Table of elastic constant C11, elastic constant C12, minimum optical phonon frequency and transverse speed of sound for crystals that contain bismuth

I calculated the elastic constant C11, elastic constant C12, minimum optical phonon frequency and transverse speed of sound of 9 crystals that contain bismuth with PBEsol, using VASP, and the table lists the results.

```
crystal    structure  C11 (GPa)  C12 (GPa)  min. optical phonon at Γ (cm⁻¹)  transverse speed of sound (km/s)
Na3Bi       P6_3/mmc         37      14.62                             34.1                             1.683
RbMgBi        P4/nmm         47       7.31                             52.3                             1.587
Al4Bi3As       P-4m2         84      24.07                             33.1                             2.070
Ga2BiAs         P3m1         85      40.04                             30.8                             1.973
ZnPd2Bi      Heusler        143     118.32                             94.3                             0.954
PdBiSe         P2_13        146      69.84                             50.9                             1.773
Li2NbBiO6         R3        163      83.23                            121.3                             2.230
InNi3Bi        P-6m2        191     133.43                             62.5                             2.060
Rb2NbBiO6      Fm-3m        316      55.47                            127.6                             3.857
```

- No crystal here exceeds the minimum optical phonon frequency of Rb2NbBiO6, which is 127.6 cm⁻¹, and none falls below that of Ga2BiAs, which is 30.8 cm⁻¹.
- A higher minimum optical phonon frequency mostly goes with a higher elastic constant C11 in this table.
- The tendency does not hold for Na3Bi and Ga2BiAs: with 34.1 cm⁻¹ the minimum optical phonon frequency of Na3Bi is higher than the 30.8 cm⁻¹ of Ga2BiAs, while the elastic constant C11 of Na3Bi, 37 GPa, is lower than that of Ga2BiAs, 85 GPa.